Table of electron affinity, surface energy and mean nearest-neighbour distance for films with (11-20) faces

The table lists electron affinity, surface energy and mean nearest-neighbour distance for 10 films with (11-20) faces, calculated with PBEsol in GPAW 26.7.0.

| crystal | crystal structure | film | electron affinity (eV) | surface energy (J/m²) | mean nearest-neighbour distance (Å) |
|---|---|---|---|---|---|
| KLuF4(11-20) | R-3m | 5.9 Å | 2.032 | 0.34 | 2.19 |
| NaYSO(11-20) | P3m1 | 8.5 Å | 2.034 | 0.43 | 2.18 |
| K4ZnAsP(11-20) | R3m | 14.1 Å | 2.390 | 0.32 | 2.79 |
| Cd2SnTeSe2(11-20) | P3m1 | 4.2 Å | 3.422 | 0.20 | 2.63 |
| Ga2InSb3(11-20) | P3m1 | 4.4 Å | 3.857 | 0.41 | 2.64 |
| AlAs(11-20) | wurtzite | 8.1 Å | 3.924 | 0.73 | 2.43 |
| CdSiTeC(11-20) | P3m1 | 7.7 Å | 4.286 | 0.37 | 2.07 |
| Al2GaAs3(11-20) | P3m1 | 10.1 Å | 4.541 | 0.77 | 2.45 |
| Ga2InSbAs2(11-20) | P3m1 | 6.3 Å | 4.697 | 0.59 | 2.52 |
| AlInO3(11-20) | R3c | 5.2 Å | 4.813 | 1.30 | 1.92 |

For the surface energy, the two ends of the table are Cd2SnTeSe2(11-20) at 0.20 J/m² and AlInO3(11-20) at 1.30 J/m². In most pairs, the crystal with the larger electron affinity also has the higher surface energy. An exception appears with Cd2SnTeSe2(11-20) (electron affinity 3.422 eV, surface energy 0.20 J/m²) and KLuF4(11-20) (electron affinity 2.032 eV, surface energy 0.34 J/m²): the crystal with the larger electron affinity, Cd2SnTeSe2(11-20), has the lower surface energy. The 3 crystals that contain aluminium have a mean surface energy of 0.93 J/m². The others average 0.38 J/m².